The table below lists the bulk modulus, formation energy and Debye temperature of 7 crystals of space group R-3m, all of which I calculated with PBEsol in the unnamed code.

```
crystal,bulk modulus (GPa),formation energy (eV/atom),elastic Debye temperature (K)
AlIn,55,0.1662,131.6
Pt3Ru2,305,-0.0100,355.4
SnN3,106,0.7163,432.5
Y4InN5,172,-1.4466,558.7
ZrTaC2,289,-0.8605,642.3
Sc4GaN5,215,-1.6733,779.3
Sc3AlN4,222,-1.8408,909.1
```

The formation energy ranges from -1.8408 eV/atom for Sc3AlN4 to 0.7163 eV/atom for SnN3. I see a general tendency for the Debye temperature to be lower in crystals whose formation energy is higher. Compare SnN3 and AlIn. Although the formation energy of SnN3 (0.7163 eV/atom) is higher than that of AlIn (0.1662 eV/atom), the Debye temperature of SnN3 (432.5 K) is higher than that of AlIn (131.6 K).